Using VASP with PBE, mean nearest-neighbour distance, elastic constant C11 and band gap were computed for 8 crystals of space group Fm-3m, and these values make up the table below. Only the mean atomic mass was obtained without calculation, simply from the formula.

```
crystal	mean nearest-neighbour distance (Å)	mean atomic mass (u)	C11 (GPa)	band gap (eV)
Fe3Si	2.43	48.91	284	0.000
Cs2NaInF6	2.37	51.76	51	5.284
Cs2ReCl6	2.69	73.86	14	1.212
Ba2MgWO6	2.16	57.88	191	2.829
Cs2HfI6	3.17	133.97	10	2.212
FeCu2H6	1.70	21.00	116	0.000
K2WCl6	2.64	52.75	18	0.000
Cs2CaZnBr6	2.94	85.07	36	2.493
```

Next, set elastic constant C11 against mean nearest-neighbour distance. On the whole, the crystals with a higher elastic constant C11 are those with a smaller mean nearest-neighbour distance. Against the tendency, Fe3Si combines a higher elastic constant C11 than FeCu2H6 (284 GPa against 116 GPa) with a mean nearest-neighbour distance that is larger (2.43 Å against 1.70 Å). The elastic constant C11 ranges from 10 GPa for Cs2HfI6 up to 284 GPa for Fe3Si.